**Films with (11-20) faces: computed ionisation energy, band gap and electron affinity**

Below are 11 films with (11-20) faces with their ionisation energy, band gap and electron affinity. The values were calculated with PBE, using VASP.

| crystal | crystal structure | film | ionisation energy (eV) | band gap (eV) | electron affinity (eV) |
|---|---|---|---|---|---|
| Y2ScAlN4(11-20) | R3m | 4.9 Å | 3.303 | 0.403 | 2.900 |
| AlH3(11-20) | R-3c | 6.7 Å | 6.503 | 2.276 | 4.227 |
| ScAlIn2N4(11-20) | – | 7 Å, Al at the surface | 5.503 | 1.338 | 4.165 |
| Ga2CS(11-20) | R3m | 5.3 Å | 4.914 | 0.496 | 4.418 |
| Ge(11-20) | P6_3/mmc | 4.1 Å, H-capped | 5.386 | 2.649 | 2.737 |
| Be3Se2O(11-20) | – | 11 Å, O at the surface | 5.180 | 3.162 | 2.018 |
| GaAs(11-20) | wurtzite | 6.1 Å | 5.307 | 0.903 | 4.403 |
| ZnSiN2(11-20) | P3m1 | 13.8 Å | 4.943 | 0.855 | 4.088 |
| CsBiF6(11-20) | R-3 | 8.2 Å | 9.601 | 3.028 | 6.574 |
| Ga5In10As11P4(11-20) | – | 11 Å, P at the surface | 4.983 | 0.671 | 4.311 |
| Zn2TeSe(11-20) | R3m | 8.4 Å | 5.448 | 1.667 | 3.781 |

I see no clear link between the band gap and the electron affinity here. The electron affinity ranges from 2.018 eV for Be3Se2O(11-20) to 6.574 eV for CsBiF6(11-20).